Crystals of space group R3m that contain phosphorus compared by effective electron mass and c-axis lattice thermal conductivity at 300 K

Calculated values of effective electron mass and c-axis lattice thermal conductivity at 300 K for 8 crystals of space group R3m that contain phosphorus follow. All runs used PBEsol in VASP 6.6.1.

```
crystal      electron mass (mₑ)  c-axis lattice thermal conductivity at 300 K (W/(m K))
AlBP2                     0.324                                                      58
AlGaAsP                   0.118                                                      38
Al4As3P                   0.316                                                      35
AlInAsP                   0.079                                                      27
AlInP2                    0.320                                                      26
AlGa2In2P5                0.102                                                      20
Al3Ga2As3P2               0.331                                                      20
Al2GaIn2P5                0.134                                                      17
```

Al3Ga2As3P2 has the largest effective electron mass in the table (0.331 mₑ), and AlInAsP has the smallest (0.079 mₑ). Knowing the c-axis lattice thermal conductivity at 300 K of a crystal in this table says little about its effective electron mass. Mean effective electron mass: 0.159 mₑ for the 4 crystals that contain indium, 0.272 mₑ for the rest.